## Table: mean nearest-neighbour distance, Grüneisen parameter and linear thermal expansion coefficient at 300 K of crystals that contain sulfur

Below are the mean nearest-neighbour distance, Grüneisen parameter and linear thermal expansion coefficient at 300 K of 8 crystals that contain sulfur. None of these values is measured: each was calculated with PBEsol, using Quantum ESPRESSO.

```
crystal          mean nearest-neighbour distance (Å)  Grüneisen parameter at 300 K  linear thermal expansion at 300 K (×10⁻⁶/K)
Sc2SeS (P4/mmm)                                 2.64                         2.019                                           14
CdHgSeS (P3m1)                                  2.56                         0.385                                            3
Sc4SeS3 (Pm-3m)                                 2.61                         1.945                                           13
CaMg3S4 (Pm-3m)                                 2.66                         1.775                                           16
Ca3MgS4 (Pm-3m)                                 2.77                         2.063                                           19
YPbS2 (P4/mmm)                                  2.84                         2.058                                           16
SiS2 (I-42d)                                    2.14                         0.496                                           10
Ca4Se3S (Pm-3m)                                 2.90                         1.506                                           15
```

- On the whole, the mean nearest-neighbour distance is larger where the linear thermal expansion coefficient at 300 K is larger.
- Ca3MgS4 and Ca4Se3S go against this tendency. The linear thermal expansion coefficient at 300 K is larger for Ca3MgS4 (19 ×10⁻⁶/K) than for Ca4Se3S (15 ×10⁻⁶/K), whereas the mean nearest-neighbour distance of Ca3MgS4, 2.77 Å, is smaller than that of Ca4Se3S, 2.90 Å.
- At the top of the range for mean nearest-neighbour distance is Ca4Se3S, with 2.90 Å. At the bottom is SiS2, with 2.14 Å.